### Calculated density and elastic constant C11 of crystals that contain silicon

The table lists the density and elastic constant C11 of 14 crystals that contain silicon. All values were calculated with PET-OMat-S in UPET.

\begin{tabular}{lrrr}
\hline
crystal & structure & density (g/cm³) & C11 (GPa) \\
\hline
CoNi2Si3Ge3 & I-4m2 & 6.204 & 181.76 \\
Ti2V2Si4As3P & I4mm & 5.239 & 309.28 \\
TaNiSi4 & R-3m & 6.509 & 197.02 \\
Co2PtSi3 & P4/mmm & 9.144 & 248.06 \\
Ti4SiN3 & P6\_3/mmc & 4.936 & 368.69 \\
MgTa11Si8 & P4/m & 11.691 & 326.81 \\
TaAl5Si2C4 & P-3m1 & 4.758 & 267.88 \\
ZrTiSi & P-62m & 5.237 & 217.50 \\
TiCoNiSi6 & I4mm & 4.326 & 208.93 \\
Hf2V2SiGe & P4mm & 9.482 & 194.07 \\
Ta6VSiC4 & P-6m2 & 12.787 & 375.67 \\
Pt2SiO4 & spinel & 9.646 & 102.12 \\
CoMoSi & half-Heusler & 7.125 & 268.29 \\
MnCuAgSiTe4 & I-4 & 5.427 & 59.65 \\
\hline
\end{tabular}

Of the crystals listed, Ta6VSiC4 has the highest elastic constant C11, at 375.67 GPa. The lowest elastic constant C11 belongs to MnCuAgSiTe4, at 59.65 GPa. The table shows no clear relation between the elastic constant C11 and the density. With 368.69 GPa and 375.67 GPa, the elastic constants C11 of Ti4SiN3 and Ta6VSiC4 are close. Their densities of 4.936 g/cm³ and 12.787 g/cm³ are not.